Formation energy, density, lattice parameter a and density of states near the Fermi level in crystals of space group Pm-3m that contain oxygen

None of the numbers in this table were measured. They are the formation energy, density, lattice parameter a and density of states near the Fermi level of 6 crystals of space group Pm-3m that contain oxygen, computed with MS0 in VASP 6.6.1.

| crystal | formation energy (eV/atom) | density (g/cm³) | a (Å) | DOS within 0.2 eV of the Fermi level (states/eV per atom) |
|---|---|---|---|---|
| Ba3MgO | -1.0894 | 4.286 | 5.60 | 0.885 |
| Sr3MgO | -1.1024 | 3.316 | 5.33 | 0.612 |
| Ca3MgO | -1.1928 | 2.144 | 4.99 | 0.418 |
| MgSc3O | -1.2802 | 3.194 | 4.50 | 0.533 |
| Sc3CuO | -1.3391 | 4.348 | 4.34 | 0.954 |
| Sc3ZnO | -1.4614 | 4.303 | 4.37 | 0.432 |

As a rule of thumb, the density of states near the Fermi level follows the density here. A crystal whose density is higher mostly has a density of states near the Fermi level that is higher. Compare Sc3ZnO and Sr3MgO: the density is higher for Sc3ZnO (4.303 g/cm³, against 3.316 g/cm³), while the density of states near the Fermi level is lower (0.432 states/eV per atom, against 0.612 states/eV per atom). Ba3MgO and Sc3ZnO are a near match in density (4.286 g/cm³ and 4.303 g/cm³) but not in density of states near the Fermi level, which is 0.885 states/eV per atom for Ba3MgO and 0.432 states/eV per atom for Sc3ZnO. The highest density belongs to Sc3CuO (4.348 g/cm³), while Ca3MgO has the lowest (2.144 g/cm³). Consider Ca3MgO 2.144 g/cm³, Sr3MgO 3.316 g/cm³, Ba3MgO 4.286 g/cm³. As one element is replaced by the next heavier member of its group, the density increases each time.